Crystals that contain strontium: mean nearest-neighbour distance and band gap

The table lists the mean nearest-neighbour distance and band gap of 8 crystals that contain strontium, calculated with optB88-vdW in CP2K 2026.2. We take the mean atomic mass from the formula. It is not a calculation result.

| crystal | structure | mean nearest-neighbour distance (Å) | band gap (eV) | mean atomic mass (u) |
|---|---|---|---|---|
| SrP6 | Pm-3m | 2.3331 | 0.0 | 39.1 |
| SrCl2 | fluorite | 3.0319 | 5.1 | 52.8 |
| SrO | rock salt | 2.5894 | 3.3 | 51.8 |
| SrCaN | P2/m | 2.4748 | 0.0 | 47.2 |
| SrF2 | fluorite | 2.5222 | 6.7 | 41.9 |
| SrSnO3 | cubic perovskite | 2.2307 | 0.8 | 50.9 |
| SrZn2Sb2 | P-3m1 | 2.8790 | 0.0 | 92.4 |
| SrAg2Si2 | I4/mmm | 2.6620 | 0.0 | 71.9 |

A higher mean atomic mass usually goes with a larger mean nearest-neighbour distance in this set. SrSnO3 and SrF2 go the other way. SrSnO3 has the higher mean atomic mass, 50.9 u against 41.9 u, and still its mean nearest-neighbour distance is smaller, 2.2307 Å against 2.5222 Å. SrCl2 has the largest mean nearest-neighbour distance in the table, at 3.0319 Å, and SrSnO3 the smallest, at 2.2307 Å.